**Band gaps of crystals that contain lead from calculation**

For 9 crystals that contain lead, the following table gives the band gaps. These values come from calculations with HSE06, carried out in VASP. It should be kept in mind that the geometries come from a prior relaxation with PBEsol. The mean atomic mass given in the table is not a result of the calculations but follows directly from the chemical formula. These calculations cannot tell us whether each of the crystals can be made, and some of them have so far existed only on paper.

\begin{tabular}{lrrr}
\hline
crystal & structure & band gap (eV) & mean atomic mass (u) \\
\hline
ZrTa2PbSe8 & Cm & 0.6 & 108 \\
Na2MgPb & P6\_3/mmc & 0.0 & 69 \\
Zn3PbSe2S2 & Cmm2 & 1.5 & 78 \\
Pb3SeS2 & I4/mmm & 0.7 & 127 \\
PbAsO3 & Fm-3m & 1.2 & 66 \\
WPbO4 & I4\_1/a & 4.2 & 76 \\
Cs2VPbI6 & Fm-3m & 2.9 & 129 \\
Ba4ZrHfPb2O12 & I4/mmm & 1.5 & 71 \\
PbZrO3 & Amm2 & 3.7 & 69 \\
\hline
\end{tabular}

For this set of crystals, the band gap and the mean atomic mass vary largely independently of one another. The band gap ranges from 0.0 eV for Na2MgPb up to 4.2 eV for WPbO4, so these two crystals mark the smallest and the largest band gap in the table.